**Results for crystals that contain chlorine: density, mean nearest-neighbour distance and formation energy**

Calculations with MACE-MPA-0 in MACE gave the density, mean nearest-neighbour distance and formation energy shown below for 8 crystals that contain chlorine. Unlike the other columns, the mean atomic mass is fixed by the formula alone.

```
crystal              mean atomic mass (u)  density (g/cm³)  mean nearest-neighbour distance (Å)  formation energy (eV/atom)
LaB2ClO4 (P-1)                      32.50             3.84                               1.6806                     -2.8816
LaYBr3Cl3 (P3)                      71.73             4.10                               2.8755                     -2.2760
Li2HClO (Pnma)                      13.27             1.45                               1.6444                     -1.7975
Cs2Tl2Br3Cl3 (Fmm2)                102.06             4.29                               2.9801                     -1.3625
Li3Ag2BrCl4 (R3m)                   45.83             3.06                               2.4755                     -1.3477
NaCuBrCl (R3m)                      50.47             3.52                               2.5671                     -1.0062
LiNbNCl (P-6m2)                     37.33             4.86                               2.3150                     -0.8416
CdNiPCl (I-4m2)                     59.38             4.85                               2.4813                     -0.0926
```

The mean nearest-neighbour distance and the mean atomic mass tend to rise together. Where the mean nearest-neighbour distance is larger, the mean atomic mass is mostly higher. NaCuBrCl departs from the tendency relative to CdNiPCl: a larger mean nearest-neighbour distance (2.5671 Å against 2.4813 Å) with a lower mean atomic mass (50.47 u against 59.38 u).